**Crystals that contain niobium: net spin moments per atom**

The following 7 crystals that contain niobium were calculated with PBEsol in VASP 6.6.1, and the table reports their net spin moments per atom. The crystal structures used here had previously been relaxed with PBE. The mean atomic mass column follows from the formula of each crystal and is included for reference.

<table>
<tr><th>crystal</th><th>structure</th><th>net moment per atom (μB)</th><th>mean atomic mass (u)</th></tr>
<tr><td>Nb3AlCo8</td><td>R3m</td><td>0.13</td><td>64.8</td></tr>
<tr><td>TiNb2CrN4</td><td>P2/m</td><td>0.00</td><td>42.7</td></tr>
<tr><td>NbCrP</td><td>Pnma</td><td>0.47</td><td>58.6</td></tr>
<tr><td>Ta2NbCo8Mo</td><td>P3m1</td><td>0.42</td><td>85.2</td></tr>
<tr><td>NbFeO4</td><td>I-4m2</td><td>0.00</td><td>35.5</td></tr>
<tr><td>NbMn2</td><td>P6_3/mmc</td><td>0.22</td><td>67.6</td></tr>
<tr><td>TiNbO4</td><td>P-42_1m</td><td>0.00</td><td>34.1</td></tr>
</table>

The mean atomic masses and net spin moments per atom broadly follow each other: where the mean atomic mass is higher, the net spin moment per atom is mostly larger too. One departure concerns NbMn2 and NbCrP. The mean atomic mass is 67.6 u for NbMn2 and 58.6 u for NbCrP, while the net spin moment per atom is 0.22 μB and 0.47 μB respectively, so the net spin moment per atom of NbMn2 is smaller despite the higher mean atomic mass.